The following table gives calculated values for 13 crystals of space group P6/mmm: the Young's modulus, elastic constant C33, mean nearest-neighbour distance and elastic constant C12, obtained with PET-OMAD-S in UPET 0.3.1.

| crystal | Young's modulus (GPa) | C33 (GPa) | mean nearest-neighbour distance (Å) | C12 (GPa) |
|---|---|---|---|---|
| YRu3B2 | 255.42 | 381.12 | 2.31 | 191.1 |
| NbMoB4 | 433.18 | 377.85 | 1.98 | 106.4 |
| NaMo3O9 | 234.19 | 498.91 | 1.97 | 102.7 |
| CdCu5 | 125.21 | 214.50 | 2.48 | 92.3 |
| LaAg3Si2 | 65.99 | 158.47 | 2.73 | 80.5 |
| SrSi2 | 43.31 | 89.23 | 2.68 | 72.7 |
| TiB2 | 555.11 | 443.78 | 1.95 | 61.7 |
| BaLaSi4 | 75.37 | 101.73 | 2.70 | 59.5 |
| InAg | 59.90 | 101.63 | 2.86 | 59.0 |
| LaZn3Si2 | 72.43 | 148.23 | 2.66 | 58.9 |
| ScB2 | 405.74 | 328.67 | 2.04 | 53.7 |
| MgTi3B8 | 483.34 | 380.52 | 1.95 | 34.9 |
| WSe3 | 71.96 | 168.66 | 2.45 | 34.4 |

- There is a general trend in the table. When the Young's modulus is higher, the mean nearest-neighbour distance is in most cases smaller.
- An exception can be seen in LaAg3Si2 and SrSi2. With a Young's modulus of 65.99 GPa against 43.31 GPa, LaAg3Si2 has the higher Young's modulus, and still its mean nearest-neighbour distance is larger: 2.73 Å against 2.68 Å for SrSi2.
- The comparison of BaLaSi4 with WSe3 shows the same kind of departure. Although BaLaSi4 has a higher Young's modulus than WSe3 (75.37 GPa versus 71.96 GPa), its mean nearest-neighbour distance is larger, 2.70 Å as opposed to 2.45 Å.